# Computed density of states near the Fermi level, maximum atomic spin moment and work function for films with (110) faces

For 6 films with (110) faces, the table gives the density of states near the Fermi level, maximum atomic spin moment and work function obtained from r2SCAN+rVV10 calculations in VASP. Before these calculations, all structures were relaxed with PBE.

```
crystal            crystal structure                     film  DOS within 0.2 eV of the Fermi level (states/eV per atom)  max. spin moment of an atom (μB)  work function (eV)
Fe3Co(110)                     Fm-3m                    6.0 Å                                                      0.715                               3.0                 4.9
Mn3Pt5Re2Sb5(110)                  –  11 Å, Re at the surface                                                      0.486                               4.2                 4.9
MnFeNi4Si2(110)                    –   8 Å, Fe at the surface                                                      0.637                               3.7                 4.8
MnNi2Si(110)                       –   8 Å, Mn at the surface                                                      0.586                               4.1                 4.7
MnPtSb(110)             half-Heusler                    8.8 Å                                                      0.417                               4.2                 4.7
HfCoSi(110)             half-Heusler                    4.1 Å                                                      0.836                               0.1                 3.6
```

Where the maximum atomic spin moment is larger, the density of states near the Fermi level is usually lower.